Density and volume per atom for a set of crystals of two elements

Data: density and volume per atom of 13 crystals of two elements, each value calculated in Quantum ESPRESSO with PW91. Volumes obtained with PW91 are as a rule slightly larger than measured, which makes the densities slightly too low.

```json
[
  {"crystal": "CaBr2", "structure": "fluorite", "density (g/cm³)": 3.62, "volume per atom (Å³)": 30.576},
  {"crystal": "Li3In2", "structure": "R-3m", "density (g/cm³)": 4.30, "volume per atom (Å³)": 19.321},
  {"crystal": "VSi2", "structure": "I4/mmm", "density (g/cm³)": 4.59, "volume per atom (Å³)": 12.921},
  {"crystal": "RuSi2", "structure": "fluorite", "density (g/cm³)": 5.69, "volume per atom (Å³)": 15.297},
  {"crystal": "MgAg", "structure": "CsCl type", "density (g/cm³)": 5.94, "volume per atom (Å³)": 18.465},
  {"crystal": "VN", "structure": "WC type", "density (g/cm³)": 6.27, "volume per atom (Å³)": 8.601},
  {"crystal": "AgF", "structure": "rock salt", "density (g/cm³)": 6.73, "volume per atom (Å³)": 15.651},
  {"crystal": "RuSi", "structure": "CsCl type", "density (g/cm³)": 8.45, "volume per atom (Å³)": 12.697},
  {"crystal": "WSi2", "structure": "I4/mmm", "density (g/cm³)": 9.67, "volume per atom (Å³)": 13.744},
  {"crystal": "HfC", "structure": "P6_3mc", "density (g/cm³)": 10.63, "volume per atom (Å³)": 14.873},
  {"crystal": "InRu", "structure": "CsCl type", "density (g/cm³)": 10.64, "volume per atom (Å³)": 16.841},
  {"crystal": "Ta3Si", "structure": "Pm-3n", "density (g/cm³)": 14.09, "volume per atom (Å³)": 16.820},
  {"crystal": "InPt", "structure": "CsCl type", "density (g/cm³)": 14.13, "volume per atom (Å³)": 18.214}
]
```

For these crystals, the volume per atom gives no clear indication of the density. The relation used here is that density equals mean atomic mass over volume per atom. Expressed in u and Å³, this ratio becomes a density in g/cm³ after multiplication by 1.6605. In the table, CaBr2 has the largest volume per atom, at 30.576 Å³, and VN has the smallest volume per atom, at 8.601 Å³.